Computed volumes per atom of crystals that contain cadmium

For 15 crystals that contain cadmium we calculated the volumes per atom with LDA in CP2K 2026.2, and the results are gathered in the table below. While the other values are calculated, the mean atomic mass is read off from the composition given by the formula. LDA usually gives volumes slightly smaller than measured, and so densities that are slightly too high.

| crystal | mean atomic mass (u) | volume per atom (Å³) |
|---|---|---|
| Cd2SeS (Pmc2_1) | 84 | 25.932 |
| Cd3SeS2 (I-4m2) | 80 | 25.412 |
| CdSnS2 (R-3m) | 74 | 21.403 |
| ZnCd2Br4F2 (Immm) | 72 | 26.219 |
| Zn6CdO7 (R3m) | 44 | 12.033 |
| Cd4SeS3 (Pm-3m) | 78 | 20.116 |
| La2CdS4 (spinel) | 74 | 27.618 |
| CdF2 (fluorite) | 50 | 12.685 |
| CdTiO3 (R-3) | 42 | 11.454 |
| Cd3TeS2 (Cmc2_1) | 88 | 27.102 |
| Mg2Cd3O5 (Cm) | 47 | 14.036 |
| Zn2CdS3 (Cmc2_1) | 57 | 20.435 |
| Cd3Hg2Te4S (Cm) | 128 | 31.648 |
| Zn2CdSe3 (Imm2) | 80 | 23.560 |
| CdSiP2 (I-42d) | 51 | 20.516 |

Looking at the volume per atom, the values span from 11.454 Å³ for CdTiO3 to 31.648 Å³ for Cd3Hg2Te4S. On the whole, the volume per atom follows the mean atomic mass: where the mean atomic mass is higher, the volume per atom tends to be larger too.

The tendency does not hold for Cd2SeS and La2CdS4. Although the mean atomic mass of Cd2SeS is higher (84 u against 74 u), its volume per atom is smaller than that of La2CdS4 (25.932 Å³ against 27.618 Å³). The same happens with Cd4SeS3 and ZnCd2Br4F2: although the mean atomic mass of Cd4SeS3 is higher (78 u compared with 72 u), the volume per atom of Cd4SeS3 is smaller, at 20.116 Å³ against 26.219 Å³ for ZnCd2Br4F2. The 3 crystals that contain oxygen have a mean volume per atom of 12.508 Å³, while the others average 23.554 Å³.